The table we put together listed the mean nearest-neighbour distance and band gap of 12 films that contain cadmium, all calculated with PBE in the unnamed plane-wave code.

| crystal | crystal structure | film | mean nearest-neighbour distance (Å) | band gap (eV) |
|---|---|---|---|---|
| ZnCd3Te2Se2(11-20) | P3m1 | 11.1 Å | 2.6391 | 1.26 |
| MgZnCd2S2O2(110) | Amm2 | 3.5 Å | 2.0331 | 2.32 |
| Na2CdSi(110) | F-43m | 7.4 Å | 2.9263 | 0.00 |
| BeCdTeSe(11-20) | P3m1 | 10.4 Å | 2.3673 | 1.65 |
| ZnCdSb4(110) | F222 | 4.6 Å | 2.7754 | 0.25 |
| CdSO4(100) | Pmn2_1 | 13.1 Å | 1.6207 | 2.78 |
| Zn2Cd2Hg2Te3S3(010) | – | 9 Å, S at the surface | 2.5468 | 0.64 |
| CdS(11-20) | wurtzite | 12.6 Å | 2.5177 | 1.62 |
| CdHgSeS(11-20) | P3m1 | 8.6 Å | 2.5579 | 1.20 |
| Cd4SeS3(11-20) | P3m1 | 8.5 Å | 2.5209 | 1.75 |
| ZnCdTeSe(11-20) | R3m | 10.9 Å | 2.5478 | 1.30 |
| Cd5SeS4(11-20) | R3m | 4.2 Å | 2.4909 | 2.05 |

We saw mean nearest-neighbour distance run against band gap in the main, so that a larger band gap usually went with a smaller mean nearest-neighbour distance. Take ZnCd3Te2Se2(11-20) and Zn2Cd2Hg2Te3S3(010). ZnCd3Te2Se2(11-20) had a larger band gap (1.26 eV vs. 0.64 eV) but a larger mean nearest-neighbour distance (2.6391 Å vs. 2.5468 Å), which went against the trend.